### Band gap and volume per atom of crystals that contain chlorine

All values in the table are calculated results: the band gap and volume per atom of 7 crystals that contain chlorine, obtained with r2SCAN in VASP.

\begin{tabular}{lrr}
\hline
crystal & band gap (eV) & volume per atom (Å³) \\
\hline
RbCl (rock salt) & 5.56 & 36.12 \\
CsRbSr2Cl6 (Amm2) & 6.00 & 33.28 \\
SrCl2 (Pnnm) & 6.07 & 32.79 \\
Rb2YAgCl6 (Fm-3m) & 4.25 & 29.97 \\
CsCrCl3 (C2/m) & 0.77 & 28.53 \\
PbCl2 (Pnma) & 4.31 & 26.60 \\
TiPtP2Cl2 (P2/m) & 0.00 & 19.85 \\
\hline
\end{tabular}

The band gap ranges from 0.00 eV for TiPtP2Cl2 up to 6.07 eV for SrCl2. Most of the time, the crystals whose volume per atom is larger are also the ones whose band gap is larger. One case that goes against this is RbCl compared with SrCl2. With a volume per atom of 36.12 Å³ against 32.79 Å³, RbCl has the larger volume per atom, but its band gap of 5.56 eV is smaller than the 6.07 eV of SrCl2. For the 3 crystals in the table that contain rubidium, the mean band gap comes to 5.27 eV. For all the others it is 2.79 eV.